The band gaps of 10 crystals that contain indium were computed with PBE0@PBE in GPAW. The table collects the results. The structures used here had been relaxed with PBEsol. The mean atomic mass needs no calculation. It follows from the formula.

```
crystal	structure	mean atomic mass (u)	band gap (eV)
RbSrInP2	P-4m2	70.0	1.8
AlInO3	R-3c	38.0	4.4
Al3InO6	R3	29.2	6.2
AlInO3	C2/m	38.0	5.1
Al3InO6	Cm	29.2	5.7
LiInO2	R-3m	38.4	4.6
InAgPt3O8	R3m	72.0	3.2
Y2GaInO6	P-6m2	45.8	4.6
In4BrN3Cl2	Cm	65.2	1.1
In4Si2GeSnO14	Cm	42.3	4.7
```

The band gap tends to be smaller in crystals whose mean atomic mass is higher. An exception is In4Si2GeSnO14. Its mean atomic mass is higher than that of AlInO3 (R-3c) (42.3 u against 38.0 u), but its band gap is larger: 4.7 eV against 4.4 eV.